### Table of films with (10-10) faces that contain nitrogen with their computed mean nearest-neighbour distance and surface energy

What you see in the table are the mean nearest-neighbour distance and surface energy of 11 films with (10-10) faces that contain nitrogen, calculated with PET-OMat-S using UPET 0.3.1.

| crystal | crystal structure | film | mean nearest-neighbour distance (Å) | surface energy (J/m²) |
|---|---|---|---|---|
| ZrTaN2(10-10) | P-3m1 | 10.4 Å | 2.19 | 1.4 |
| YSc2N3(10-10) | P-3m1 | 11.4 Å | 2.15 | 2.6 |
| TaNb2N3(10-10) | P-62m | 8.9 Å | 2.13 | 2.3 |
| TaMoN2(10-10) | P-3m1 | 7.4 Å | 2.13 | 1.9 |
| Zr2NbN3(10-10) | P-3m1 | 5.6 Å | 2.10 | 2.2 |
| TaN(10-10) | P-62m | 16.4 Å | 2.09 | 2.1 |
| CrMo3N4(10-10) | P-3m1 | 9.8 Å | 2.08 | 1.7 |
| HfTi2N3(10-10) | P-3m1 | 10.6 Å | 2.06 | 2.4 |
| VMoN2(10-10) | P6_3/mmc | 7.3 Å | 2.04 | 2.3 |
| Ta2NbN3(10-10) | P-62c | 4.5 Å | 2.00 | 2.7 |
| GaN(10-10) | wurtzite | 8.4 Å | 1.89 | 1.6 |

If you scan the mean nearest-neighbour distance column, the top value belongs to ZrTaN2(10-10) with 2.19 Å and the bottom value to GaN(10-10) with 1.89 Å. If you look for a relation between the mean nearest-neighbour distance and the surface energy here, you won't find a clear one.